We calculated the density, lattice parameter a and formation energy of 10 crystals of space group I-42d that contain selenium with SevenNet-0. The calculations used SevenNet. The table gives the results. Mean atomic masses are taken from the formula alone.

| crystal | mean atomic mass (u) | density (g/cm³) | a (Å) | formation energy (eV/atom) |
|---|---|---|---|---|
| TlCuSe2 | 106.5 | 6.6 | 5.95 | -0.2379 |
| InAgSe2 | 95.2 | 5.4 | 6.22 | -0.4298 |
| InCuSe2 | 84.1 | 5.5 | 5.86 | -0.4444 |
| GaAgSe2 | 83.9 | 5.4 | 6.06 | -0.4636 |
| MnCdSe2 | 81.3 | 4.9 | 6.05 | -0.5255 |
| Ga2GeSe | 72.8 | 4.9 | 5.84 | -0.2986 |
| LiGaSe2 | 58.7 | 4.0 | 5.93 | -0.9157 |
| ZnBeSe2 | 58.1 | 4.7 | 5.50 | -0.7467 |
| CuBSe2 | 58.1 | 5.6 | 5.32 | -0.1429 |
| Al2GeSe | 51.4 | 3.6 | 5.79 | -0.3925 |

InAgSe2 has the largest lattice parameter a, 6.22 Å. CuBSe2 has the smallest lattice parameter a, 5.32 Å. Crystals with a higher mean atomic mass tend to have a larger lattice parameter a. Compare TlCuSe2 with GaAgSe2. The mean atomic mass of TlCuSe2 is higher, at 106.5 u against 83.9 u. But its lattice parameter a is smaller, at 5.95 Å against 6.06 Å.